**Values of lattice parameter a and minimum direct gap for a set of crystals of space group P4mm that contain iodine**

For 7 crystals of space group P4mm that contain iodine, the table gives the lattice parameter a and minimum direct gap as calculated with PBE. The calculations were run in GPAW. Unlike the other columns, the mean atomic mass needs no calculation. The formula gives it.

```
crystal    a (Å)  minimum direct gap (eV)  mean atomic mass (u)
RbNaHI    4.3394                      3.6                 59.09
CsNaHI    4.4261                      3.5                 70.95
NaAgHI    4.0556                      1.5                 64.69
KLiHI     4.0213                      3.9                 43.49
KNaHI     4.2661                      3.7                 47.50
RbNaICl   4.5645                      3.8                 67.70
NaBiI2F2  4.3500                      1.6                 87.29
```

Now compare lattice parameter a and mean atomic mass. Crystals with a larger lattice parameter a mostly have a higher mean atomic mass as well. This is a tendency, not a strict rule. Not every pair follows the trend. For RbNaICl the lattice parameter a is 4.5645 Å and the mean atomic mass is 67.70 u. For NaBiI2F2 they are 4.3500 Å and 87.29 u. So RbNaICl has the larger lattice parameter a, but its mean atomic mass is lower.